# Computed electron affinity, surface energy and minimum direct gap for films that contain indium

Calculated electron affinity, surface energy and minimum direct gap for 10 films that contain indium follow. Method: PBE, program: VASP.

| crystal | crystal structure | film | electron affinity (eV) | surface energy (J/m²) | minimum direct gap (eV) |
|---|---|---|---|---|---|
| AgInTe2(110) | I-42d | 7.0 Å | 4.1 | 0.22 | 1.26 |
| InAlSb2(11-20) | R3m | 4.5 Å | 3.8 | 0.35 | 1.37 |
| In3SbP2(100) | I-4m2 | 4.4 Å | 3.7 | 0.36 | 1.02 |
| In2SbAs(11-20) | R3m | 6.8 Å | 4.4 | 0.39 | 0.54 |
| Al2InAs3(11-20) | P3m1 | 6.2 Å | 4.8 | 0.61 | 0.60 |
| Sc2AlIn2N5(010) | Imm2 | 6.9 Å | 3.3 | 0.83 | 0.93 |
| GaIn2N3(100) | Cmc2_1 | 10.4 Å | 4.7 | 1.37 | 0.51 |
| GaInN2(110) | I-42d | 6.8 Å | 4.6 | 1.42 | 1.03 |
| InAlN2(110) | I-42d | 10.1 Å | 4.3 | 1.71 | 1.12 |
| Y2ScInN4(11-20) | R-3m | 6.8 Å | 2.6 | 1.82 | 1.02 |

Sorting by minimum direct gap gives no recognisable pattern in surface energy. For the 5 crystals that contain nitrogen, the mean surface energy comes to 1.43 J/m². The other crystals give 0.39 J/m².